Below are 15 crystals that contain lead. For each one the band gap, maximum zone-centre phonon frequency without LO shift and minimum optical phonon frequency were calculated with PBEsol, using the unnamed plane-wave code.

<table>
<tr><th>crystal</th><th>structure</th><th>band gap (eV)</th><th>max. phonon at Γ, no LO shift (cm⁻¹)</th><th>min. optical phonon at Γ (cm⁻¹)</th></tr>
<tr><td>Ac2ZnPb</td><td>Heusler</td><td>0.0</td><td>89.5</td><td>79.45</td></tr>
<tr><td>InSiPb</td><td>P6_3/mmc</td><td>0.0</td><td>151.8</td><td>14.91</td></tr>
<tr><td>Pb4TeSe2S</td><td>P3m1</td><td>0.9</td><td>197.1</td><td>21.56</td></tr>
<tr><td>Pb6SeS5</td><td>P-6m2</td><td>1.2</td><td>228.9</td><td>22.19</td></tr>
<tr><td>Ti12TlSnPb2</td><td>P-6m2</td><td>0.0</td><td>264.6</td><td>66.50</td></tr>
<tr><td>SiSn2Pb</td><td>P2_1/m</td><td>0.0</td><td>320.5</td><td>22.54</td></tr>
<tr><td>Ge2Pb3C</td><td>P3m1</td><td>0.0</td><td>446.2</td><td>26.45</td></tr>
<tr><td>Ti2Pb3O7</td><td>I4/mmm</td><td>1.4</td><td>624.9</td><td>-123.83</td></tr>
<tr><td>V3PbO8</td><td>Cmmm</td><td>0.0</td><td>697.4</td><td>-137.18</td></tr>
<tr><td>HfSnPb2O6</td><td>Pmm2</td><td>2.3</td><td>728.1</td><td>-67.23</td></tr>
<tr><td>Ti3PbO8</td><td>Cmmm</td><td>1.0</td><td>757.2</td><td>-61.61</td></tr>
<tr><td>ZrTiPb2O6</td><td>P4/mcc</td><td>2.1</td><td>811.7</td><td>-269.36</td></tr>
<tr><td>TiPb2O6</td><td>C222</td><td>1.5</td><td>881.2</td><td>-68.12</td></tr>
<tr><td>SiPbO4</td><td>I-4</td><td>1.9</td><td>886.3</td><td>114.79</td></tr>
<tr><td>Si3Ge2PbN8</td><td>Pm</td><td>1.3</td><td>963.3</td><td>50.55</td></tr>
</table>

There is a trend. A higher maximum zone-centre phonon frequency without LO shift tends to go with a larger band gap. Compare V3PbO8 and Pb6SeS5. The maximum zone-centre phonon frequency without LO shift is higher for V3PbO8, 697.4 cm⁻¹ against 228.9 cm⁻¹. Still, the band gap of V3PbO8 is smaller, 0.0 eV against 1.2 eV. 7 crystals in the table contain oxygen. Their mean band gap is 1.5 eV. The other crystals have a mean band gap of 0.4 eV.

Look at the signs in the table. A negative frequency here is really an imaginary one. An imaginary frequency means that the structure is not stable in this form.